The table below collects the maximum shift of a host atom and outward shift of the neighbours of 6 point defects in crystals that contain bromine, all of which were calculated at the PBE+D3(BJ) level with GPAW.

```json
[
  {"crystal": "ZrBr3", "crystal structure": "P6_3/mcm", "defect": "Zr vacancy, cell of 23 atoms", "max. shift of a host atom (Å)": 0.412, "mean outward shift of neighbours (Å)": 0.0},
  {"crystal": "ScAgBr4", "crystal structure": "R-3m", "defect": "Ag vacancy, cell of 23 atoms", "max. shift of a host atom (Å)": 0.185, "mean outward shift of neighbours (Å)": -0.1},
  {"crystal": "Al2Se2BrCl", "crystal structure": "Pmm2", "defect": "Se-on-Cl antisite, −1.2% biaxial strain in the (001) plane, cell of 24 atoms", "max. shift of a host atom (Å)": 0.126, "mean outward shift of neighbours (Å)": -0.1},
  {"crystal": "GaSBr", "crystal structure": "Pmmn", "defect": "Br vacancy, cell of 23 atoms", "max. shift of a host atom (Å)": 0.268, "mean outward shift of neighbours (Å)": 0.3},
  {"crystal": "ZrTiAs2Br2", "crystal structure": "P2/m", "defect": "Ti vacancy, cell of 23 atoms", "max. shift of a host atom (Å)": 0.643, "mean outward shift of neighbours (Å)": 0.1},
  {"crystal": "Sn2I3Br", "crystal structure": "P3m1", "defect": "Sn vacancy (next to 6 I), cell of 23 atoms", "max. shift of a host atom (Å)": 0.166, "mean outward shift of neighbours (Å)": -0.1}
]
```

In most of these crystals a larger outward shift of the neighbours is matched by a larger maximum shift of a host atom, although this holds as a tendency rather than a rule. A counterexample is provided by the Br vacancy in GaSBr, whose outward shift of the neighbours is larger than that of the Zr vacancy in ZrBr3 (0.3 Å against 0.0 Å) while its maximum shift of a host atom is smaller (0.268 Å against 0.412 Å).